Minimum direct gap and electron affinity of films that contain lead

The table lists the minimum direct gap and electron affinity of 11 films that contain lead. All values were calculated with PBEsol in VASP.

```
crystal,crystal structure,film,minimum direct gap (eV),electron affinity (eV)
PbF2(111),fluorite,3.4 Å,4.3,3.20
SrHf2PbO6(100),I-42m,8.6 Å,2.9,2.80
Na2PbO2(010),P2_12_12_1,13.5 Å,2.2,1.85
CsPbBr3(100),I4/mcm,12.2 Å,2.2,3.64
MgPbS2(010),Pmmn,11.4 Å,1.8,3.06
Pb4SeS3(11-20),R-3m,4.2 Å,1.7,3.15
PbGeO3(001),C2/m,13.4 Å,1.4,4.09
Pb5Se4S(110),I4/mmm,6.1 Å,1.2,3.23
Ba2SnPbO6(100),–,"9 Å, O at the surface",0.6,5.46
Cd2Pb3Te2S3(11-20),R3m,6.3 Å,0.4,4.29
SnPb3Te2Se2(100),C2/m,14.4 Å,0.3,3.66
```

The largest minimum direct gap belongs to PbF2(111), with 4.3 eV. The smallest minimum direct gap belongs to SnPb3Te2Se2(100), with 0.3 eV. There is a trend in the table. Crystals with a larger electron affinity tend to have a smaller minimum direct gap.

PbF2(111) and Na2PbO2(010) go against this trend. The electron affinity of PbF2(111) is larger (3.20 eV against 1.85 eV). But its minimum direct gap is larger (4.3 eV against 2.2 eV). Compare PbF2(111) and Pb4SeS3(11-20). Their electron affinity is nearly equal, at 3.20 eV and 3.15 eV. Their minimum direct gap differs clearly, at 4.3 eV and 1.7 eV.